### Calculated surface energy, band gap and density of states near the Fermi level of films with (11-20) faces that contain sulfur

Using PBEsol as implemented in GPAW 26.7.0, we computed the surface energy, band gap and density of states near the Fermi level of 9 films with (11-20) faces that contain sulfur. The table below summarizes these values.

```
crystal         crystal structure   film  surface energy (J/m²)  band gap (eV)  DOS within 0.2 eV of the Fermi level (states/eV per atom)
TiS(11-20)                WC type  6.4 Å                   1.93            0.0                                                       0.89
NbS(11-20)                WC type  8.2 Å                   1.58            0.0                                                       0.80
Al2CS(11-20)                  R3m  8.5 Å                   1.17            0.0                                                       0.26
PtTeS(11-20)                 P3m1  7.7 Å                   1.07            0.0                                                       0.72
Ti2S2O(11-20)               P-6m2  5.0 Å                   0.98            0.0                                                       0.38
NiS(11-20)                    R3m  4.7 Å                   0.89            0.0                                                       0.73
S(11-20)                    Pm-3m  8.9 Å                   0.39            0.0                                                       0.49
Ni2SeS(11-20)               P-6m2  3.5 Å                   0.29            0.0                                                       1.03
Cs2GeCS(11-20)              P-6m2  7.1 Å                  −0.32            0.0                                                       0.86
```

Of all the entries, TiS(11-20) reaches the highest surface energy, 1.93 J/m², whereas Cs2GeCS(11-20) shows the lowest, −0.32 J/m². The surface energy does not follow the density of states near the Fermi level in any evident way across this set.